### Change in volume per atom and distance to the site's neighbours of point defects in crystals that contain sulfur

Below are 14 point defects in crystals that contain sulfur with their change in volume per atom and distance to the site's neighbours. All values were calculated with MACE-MPA-0+D3(BJ) using MACE 0.3.16.

| crystal | crystal structure | defect | change in volume (%) | mean distance to neighbours (Å) |
|---|---|---|---|---|
| WMo2S6 | Cm | Fe-doped, cell of 27 atoms | -0.101 | 2.28 |
| Al4TeSeS2 | P3m1 | Si-doped, cell of 32 atoms | 0.132 | 2.30 |
| Hg2TeS | P-4m2 | P-doped, −0.5% biaxial strain in the (001) plane, cell of 32 atoms | -0.256 | 2.46 |
| Hf2SnSe3S3 | P3m1 | Al-doped, cell of 36 atoms | -3.329 | 2.48 |
| WSeS | P3m1 | Cl-doped, cell of 36 atoms | -0.101 | 2.50 |
| BaYCuS3 | Cmcm | Ag-doped, cell of 36 atoms | 0.948 | 2.52 |
| ZnHgS2 | Cm | Se-doped, cell of 36 atoms | 0.881 | 2.54 |
| SnSeS | P-3m1 | P-doped, −0.8% biaxial strain in the (0001) plane, cell of 24 atoms | -0.724 | 2.56 |
| W4SeS7 | P3m1 | As-doped, cell of 48 atoms | -0.329 | 2.56 |
| MoSeS | R3m | 25% Sb | 2.284 | 2.74 |
| ZrSnSe2S2 | P3m1 | Bi-doped, cell of 24 atoms | -0.019 | 2.75 |
| HfSeS | P3m1 | Br-doped, cell of 27 atoms | 2.129 | 2.78 |
| ZrSnS4 | P3m1 | Sb-doped, cell of 24 atoms | 2.722 | 2.87 |
| SbSI | Pnma | Te-doped, cell of 24 atoms | -0.952 | 2.95 |

Of all entries, Te-doped SbSI has the largest distance to the site's neighbours, at 2.95 Å, and Fe-doped WMo2S6 the smallest, at 2.28 Å. Here change in volume per atom and distance to the site's neighbours vary without a clear connection. For the 3 crystals that contain tungsten, the mean distance to the site's neighbours is 2.45 Å, against 2.63 Å for the others.